### Densities of states near the Fermi level of crystals that contain strontium

For 13 crystals that contain strontium we computed the densities of states near the Fermi level with PBEsol in SIESTA 5.4.2, and the results are collected in the table. We did not relax the structures with the same method. They had been relaxed with LDA before these calculations. The mean atomic mass in the table is not a result of the calculations but follows directly from the formula.

| crystal | structure | mean atomic mass (u) | DOS within 0.2 eV of the Fermi level (states/eV per atom) |
|---|---|---|---|
| SrCaVO4 | I4mm | 34.66 | 0.301 |
| Sr2TiNbO6 | P4/mmm | 41.20 | 0.197 |
| Sr2TiBiO6 | P4/mmm | 52.81 | 0.093 |
| Sr2TiTaO6 | P4/mmm | 50.01 | 0.191 |
| Sr2FeCoO6 | Fm-3m | 38.60 | 0.411 |
| SrCaNb2O6 | P4/mmm | 40.95 | 0.232 |
| SrTaNb2O6 | Amm2 | 55.04 | 0.326 |
| SrAg2Si2 | I4/mmm | 71.91 | 0.282 |
| SrCuAgSi | R3m | 71.78 | 0.319 |
| SrNbBiS6 | P312 | 64.65 | 0.427 |
| Sr2NbWO6 | P4/m | 54.80 | 0.234 |
| SrTiNbPbO6 | I-4 | 53.16 | 0.221 |
| Sr2RuSnO6 | I4/m | 49.10 | 0.488 |

The mean atomic mass does not follow the density of states near the Fermi level in any clear way across these crystals. The mean density of states near the Fermi level is 0.175 states/eV per atom among the 4 crystals that contain titanium and 0.336 states/eV per atom among the rest. The density of states near the Fermi level spans the range from 0.093 states/eV per atom for Sr2TiBiO6 to 0.488 states/eV per atom for Sr2RuSnO6.